### Results for crystals that contain tantalum: density of states near the Fermi level and transverse speed of sound

Below are 6 crystals that contain tantalum with their density of states near the Fermi level and transverse speed of sound. All values were calculated with PBE in GPAW.

| crystal | structure | DOS within 0.2 eV of the Fermi level (states/eV per atom) | transverse speed of sound (km/s) |
|---|---|---|---|
| Cs2TaCl6 | Fm-3m | 1.01 | 1.111 |
| TaW | Cmmm | 0.76 | 2.083 |
| TaNbW2 | P4/mmm | 0.69 | 2.255 |
| TaAl | Cmmm | 0.36 | 2.501 |
| TaAs | NiAs type | 0.31 | 2.897 |
| HfTa2C3 | P-3m1 | 0.28 | 3.974 |

The density of states near the Fermi level is highest for Cs2TaCl6, at 1.01 states/eV per atom, and lowest for HfTa2C3, at 0.28 states/eV per atom. The crystal at the top of the ranking by density of states near the Fermi level is at the bottom of the ranking by transverse speed of sound, and so on all the way through.